## Crystals of four elements compared by volume per atom, bulk modulus and maximum zone-centre phonon frequency without LO shift

For 8 crystals of four elements, the volume per atom, bulk modulus and maximum zone-centre phonon frequency without LO shift were calculated in UPET at the PET-OMat-S level and are listed below.

| crystal | structure | volume per atom (Å³) | bulk modulus (GPa) | max. phonon at Γ, no LO shift (cm⁻¹) |
|---|---|---|---|---|
| CoIr2RuSi8 | P2/m | 14.92 | 167 | 367 |
| ZrZnCu2S4 | I-4 | 20.24 | 74 | 356 |
| CaFe2AsP | I4mm | 15.54 | 82 | 400 |
| Mg4CdCoO6 | P-3m1 | 10.33 | 143 | 632 |
| La2CoSiO6 | P4/mmm | 11.20 | 154 | 828 |
| MgZn2Se2S | P-3m1 | 19.01 | 64 | 285 |
| TiVMoN3 | P3m1 | 9.49 | 288 | 581 |
| CsRbAl2Cl6 | F-43m | 29.30 | 21 | 298 |

Of all entries, TiVMoN3 has the highest bulk modulus at 288 GPa, while CsRbAl2Cl6 has the lowest at 21 GPa. As a general tendency, a higher bulk modulus goes with a smaller volume per atom in this table. One exception: CoIr2RuSi8 has the higher bulk modulus (167 GPa against 143 GPa for Mg4CdCoO6), yet its volume per atom (14.92 Å³) is larger than that of Mg4CdCoO6 (10.33 Å³).